## Computed density, maximum zone-centre phonon frequency without LO shift and volume per atom across crystals that contain oxygen

Below are 15 crystals that contain oxygen. For each, the table gives density, maximum zone-centre phonon frequency without LO shift and volume per atom, calculated with SevenNet-l3i5+D3(BJ) in SevenNet 0.13.0.

| crystal | structure | density (g/cm³) | max. phonon at Γ, no LO shift (cm⁻¹) | volume per atom (Å³) |
|---|---|---|---|---|
| HfTi2Pb3O9 | Cm | 8.697 | 793.5 | 13.236 |
| ZrTiPb2O6 | Imm2 | 7.886 | 793.7 | 13.675 |
| LuScO3 | P3m1 | 7.585 | 538.4 | 11.730 |
| RbNaTa2O6 | P4/mmm | 7.314 | 843.9 | 12.858 |
| LaScTa2O8 | P2 | 7.245 | 792.4 | 12.868 |
| Ga3SbO6 | R3 | 6.428 | 657.8 | 11.028 |
| YGa2InO6 | P-3m1 | 5.988 | 651.8 | 12.178 |
| NaMg2Ta3O10 | P4/mmm | 5.731 | 907.2 | 14.024 |
| Na2La2Si3O10 | I4/mmm | 5.211 | 1068.6 | 10.647 |
| BaCaZrTiO6 | F-43m | 5.117 | 830.1 | 13.386 |
| Al3InO6 | Cm | 4.543 | 796.6 | 10.665 |
| YSc2AlO6 | P-6m2 | 4.054 | 800.7 | 12.361 |
| LiAsO3 | R-3c | 3.985 | 861.6 | 10.823 |
| Al2SbPO8 | P222 | 3.121 | 1040.5 | 14.839 |
| Sn3CO8 | R3m | 2.981 | 1160.4 | 23.031 |

Look at density and maximum zone-centre phonon frequency without LO shift side by side. A higher density usually comes with a lower maximum zone-centre phonon frequency without LO shift. One exception is ZrTiPb2O6 compared with YGa2InO6. The density of ZrTiPb2O6 is higher (7.886 g/cm³ against 5.988 g/cm³). Its maximum zone-centre phonon frequency without LO shift, 793.7 cm⁻¹, is still higher than the 651.8 cm⁻¹ of YGa2InO6. Split the table in two. The 3 crystals that contain scandium average 710.5 cm⁻¹ in maximum zone-centre phonon frequency without LO shift, the others 867.1 cm⁻¹.

Keep in mind one limit. These calculations cannot tell whether every crystal here can be made. Some of them exist only on paper.